Lattice parameter a, Fermi velocity and density of states near the Fermi level of crystals of space group P-3m1 that contain aluminium from calculation

Using PBE in CP2K, we calculated the lattice parameter a, Fermi velocity and density of states near the Fermi level of 8 crystals of space group P-3m1 that contain aluminium, which the table below summarizes.

```
crystal,a (Å),mean Fermi velocity (×10⁵ m/s),DOS within 0.2 eV of the Fermi level (states/eV per atom)
Al2CuAu,3.883,9.7,0.388
Al2CuAg,3.861,10.0,0.398
Al2CuPt,3.849,8.4,0.413
Al2CuPd,3.783,8.1,0.463
NbAlTe2,3.749,3.5,0.452
TiAl,2.958,3.7,0.766
TaAl,2.921,4.2,0.597
AlWN2,2.835,7.2,0.240
```

The Fermi velocity is highest for Al2CuAg (10.0 ×10⁵ m/s) and lowest for NbAlTe2 (3.5 ×10⁵ m/s). Where the lattice parameter a is larger, the Fermi velocity is usually higher too.

The trend does not hold for NbAlTe2 and AlWN2. Although the lattice parameter a of NbAlTe2 is larger (3.749 Å compared with 2.835 Å), its Fermi velocity is lower, at 3.5 ×10⁵ m/s against 7.2 ×10⁵ m/s. Averaged over the 4 crystals that contain copper, the Fermi velocity is 9.1 ×10⁵ m/s, against 4.7 ×10⁵ m/s for the other crystals. Al2CuPd and NbAlTe2 are close in lattice parameter a (3.783 Å versus 3.749 Å) but differ clearly in Fermi velocity (8.1 ×10⁵ m/s versus 3.5 ×10⁵ m/s).